The table lists the outward shift of the neighbours and maximum shift of a host atom of 15 mercury vacancies, calculated with PET-MAD-S 1.6 in UPET 0.3.1.

```
crystal    crystal structure                                                                               defect  mean outward shift of neighbours (Å)  max. shift of a host atom (Å)
Ba2CuHgO4             P4/mmm                                                         Hg vacancy, cell of 31 atoms                                 0.646                          0.646
Hg4TeS3                P-43m                                                         Hg vacancy, cell of 31 atoms                                −0.198                          0.613
ZnHg2Te3                  C2                  Hg vacancy, −2% biaxial strain in the (100) plane, cell of 23 atoms                                −0.173                          0.475
Hg5Te2S3                 R3m                                           Hg vacancy (site 5 of 5), cell of 29 atoms                                −0.344                          0.407
LiHg3               P6_3/mmc                                                         Hg vacancy, cell of 23 atoms                                −0.120                          0.378
Hg2TeSe                  R3m                                 Hg vacancy (next to 3 Se and 1 Te), cell of 27 atoms                                −0.153                          0.323
CdHgTeSe                P3m1                                                         Hg vacancy, cell of 35 atoms                                −0.158                          0.315
HgSe                   I-4m2               Hg vacancy, −0.75% biaxial strain in the (001) plane, cell of 31 atoms                                −0.277                          0.279
CdHg3Se4               P-42m  Hg vacancy (site 2 of 2), −0.5% biaxial strain in the (001) plane, cell of 31 atoms                                −0.276                          0.277
HgCdTe2                  R3m                                           Hg vacancy (site 2 of 2), cell of 31 atoms                                −0.259                          0.265
Zn2CdHgS4               P3m1                                                         Hg vacancy, cell of 31 atoms                                −0.213                          0.247
HgSiN2                   R3m                                                         Hg vacancy, cell of 27 atoms                                −0.118                          0.244
YHg                CsCl type                                                         Hg vacancy, cell of 31 atoms                                −0.019                          0.100
LaHg               CsCl type                                                         Hg vacancy, cell of 31 atoms                                −0.031                          0.039
BaHg               CsCl type                                                         Hg vacancy, cell of 31 atoms                                 0.010                          0.016
```

The outward shift of the neighbours ranges from −0.344 Å for the Hg vacancy in Hg5Te2S3 to 0.646 Å for the Hg vacancy in Ba2CuHgO4. Knowing the maximum shift of a host atom of a crystal in this table says little about its outward shift of the neighbours.